# Computed volume per atom, density and formation energy across crystals that contain silicon

For 10 crystals that contain silicon, we calculated volume per atom, density and formation energy with rev-vdW-DF2, using CP2K. The results are given in the following table.

| crystal | volume per atom (Å³) | density (g/cm³) | formation energy (eV/atom) |
|---|---|---|---|
| HfTi3Si2Ge2 (Pm) | 16.152 | 6.7 | −0.67 |
| Ti4Si3Ge (P2/m) | 15.058 | 4.8 | −0.50 |
| NbV4Si3 (I4/mcm) | 13.694 | 5.8 | −0.46 |
| HfSiGe4N8 (C2/m) | 10.627 | 6.8 | −0.46 |
| SiSnSe2S2 (P2/m) | 23.047 | 4.4 | −0.38 |
| W2MoSi4Ge2 (Fmm2) | 14.326 | 9.3 | −0.17 |
| TiTaVSi3 (Imm2) | 16.012 | 6.3 | −0.16 |
| TiSiC2 (R3m) | 11.784 | 3.5 | −0.15 |
| Si6GeC5 (P3m1) | 12.318 | 3.4 | −0.07 |
| Zr2W3Si4 (C2/m) | 15.999 | 9.8 | 0.01 |

At the upper end of the formation energy column stands Zr2W3Si4 with 0.01 eV/atom. At the lower end stands HfTi3Si2Ge2 with −0.67 eV/atom. Comparing the volume per atom with the formation energy across the table reveals no consistent pattern. Although HfTi3Si2Ge2 and Zr2W3Si4 are very close in volume per atom, at 16.152 Å³ and 15.999 Å³, their values of the formation energy, −0.67 eV/atom and 0.01 eV/atom, are clearly apart.